Calculations with PET-OMat-S in UPET gave the formation energy, bulk modulus, elastic constant C13 and maximum zone-centre phonon frequency without LO shift of 10 crystals of space group P4mm, which are collected in this table.

\begin{tabular}{lrrrr}
\hline
crystal & formation energy (eV/atom) & bulk modulus (GPa) & C13 (GPa) & max. phonon at Γ, no LO shift (cm⁻¹) \\
\hline
Cd3CoNi3Ag & 0.20 & 93.35 & 89.5 & 212.42 \\
InCoCu2 & 0.16 & 121.38 & 112.4 & 216.36 \\
MnFeCoNi & 0.01 & 79.80 & 44.9 & 275.74 \\
MnFe3Ni2Pd2 & -0.04 & 110.88 & 86.1 & 260.58 \\
Fe2PdPt & -0.10 & 166.84 & 170.4 & 252.22 \\
Ba2Pd4Bi3P & -0.56 & 49.02 & 39.9 & 256.66 \\
La2AlCo2As & -0.59 & 52.23 & 35.9 & 310.70 \\
Al3CoPtRh & -0.86 & 178.10 & 163.7 & 384.39 \\
TiNb5CN5 & -1.01 & 279.14 & 135.1 & 645.08 \\
TiTaNb2N4 & -1.16 & 288.63 & 161.3 & 584.56 \\
\hline
\end{tabular}

Crystals with a higher maximum zone-centre phonon frequency without LO shift mostly had a lower formation energy. MnFeCoNi and Fe2PdPt went against this. With a maximum zone-centre phonon frequency without LO shift of 275.74 cm⁻¹, MnFeCoNi exceeded Fe2PdPt, at 252.22 cm⁻¹, yet the formation energy of MnFeCoNi was 0.01 eV/atom and thus higher than the −0.10 eV/atom of Fe2PdPt.

Splitting the table into the 3 crystals that contain nickel and the rest gave mean formation energies of 0.06 eV/atom and −0.59 eV/atom. Of the crystals in the table, Cd3CoNi3Ag had the highest formation energy, at 0.20 eV/atom, and TiTaNb2N4 the lowest, at −1.16 eV/atom.